Listed below are 6 crystals that contain germanium together with their volume per atom, density and maximum zone-centre phonon frequency without LO shift. These values were obtained from calculations with PBEsol+D3 performed in SIESTA.

| crystal | volume per atom (Å³) | density (g/cm³) | max. phonon at Γ, no LO shift (cm⁻¹) |
|---|---|---|---|
| MgGeN2 (R-3m) | 9.508 | 5.5 | 673 |
| MgGa2GeN4 (Pmm2) | 11.672 | 5.2 | 756 |
| MgGeN2 (P3m1) | 12.070 | 4.3 | 814 |
| Ba2GeO4 (I4/mmm) | 14.669 | 6.7 | 521 |
| ZnGeBr6 (R3) | 26.586 | 4.8 | 242 |
| CsNaGeBr6 (F-43m) | 34.574 | 3.8 | 212 |

The highest maximum zone-centre phonon frequency without LO shift in the table was found for MgGeN2 (P3m1) (814 cm⁻¹), the lowest for CsNaGeBr6 (212 cm⁻¹). A tendency was apparent for the volume per atom to be smaller in crystals whose maximum zone-centre phonon frequency without LO shift was higher. This did not hold for MgGeN2 (P3m1) and MgGeN2 (R-3m). The maximum zone-centre phonon frequency without LO shift of MgGeN2 (P3m1), 814 cm⁻¹, exceeded that of MgGeN2 (R-3m), 673 cm⁻¹, but the volume per atom of MgGeN2 (P3m1) was larger, at 12.070 Å³ against 9.508 Å³. A mean maximum zone-centre phonon frequency without LO shift of 748 cm⁻¹ was found for the 3 crystals that contain magnesium, and one of 325 cm⁻¹ for the rest.